Results on band gap, formation energy and volume per atom for crystals of space group C2

The table below lists the band gap, formation energy and volume per atom of 11 crystals of space group C2, as calculated with r2SCAN+rVV10 in VASP.

\begin{tabular}{lrrr}
\hline
crystal & band gap (eV) & formation energy (eV/atom) & volume per atom (Å³) \\
\hline
Ti2MoSn2Se10 & 0.00 & -0.74 & 23.69 \\
Si11C & 0.50 & 0.07 & 18.01 \\
Si11Sn & 0.65 & 0.04 & 21.01 \\
Si11Ge & 0.73 & 0.00 & 20.21 \\
Sc3Al2InN6 & 1.71 & -1.55 & 10.57 \\
MgSnP2S6 & 1.82 & -0.69 & 22.72 \\
CdGe2SnO7 & 2.58 & -1.82 & 12.83 \\
Li2TaNbO6 & 4.06 & -2.88 & 11.62 \\
K2TaNbO6 & 4.23 & -2.81 & 15.60 \\
ScInSi2O7 & 4.28 & -3.06 & 11.72 \\
Na2TaNbO6 & 4.32 & -2.83 & 13.21 \\
\hline
\end{tabular}

On the whole, formation energy and band gap move in opposite directions across the table, although individual crystals depart from this. One departure from the trend concerns Si11Sn and Ti2MoSn2Se10. With a formation energy of 0.04 eV/atom, Si11Sn lies above Ti2MoSn2Se10 at -0.74 eV/atom, but its band gap, 0.65 eV, is larger than that of Ti2MoSn2Se10, 0.00 eV. In the series Li2TaNbO6 4.06 eV, Na2TaNbO6 4.32 eV, K2TaNbO6 4.23 eV, only one element changes, moving down a single group of the periodic table, yet the band gap does not change in one direction throughout.

Whether every one of these crystals can be prepared is not shown by calculations of this kind, and some exist only on paper.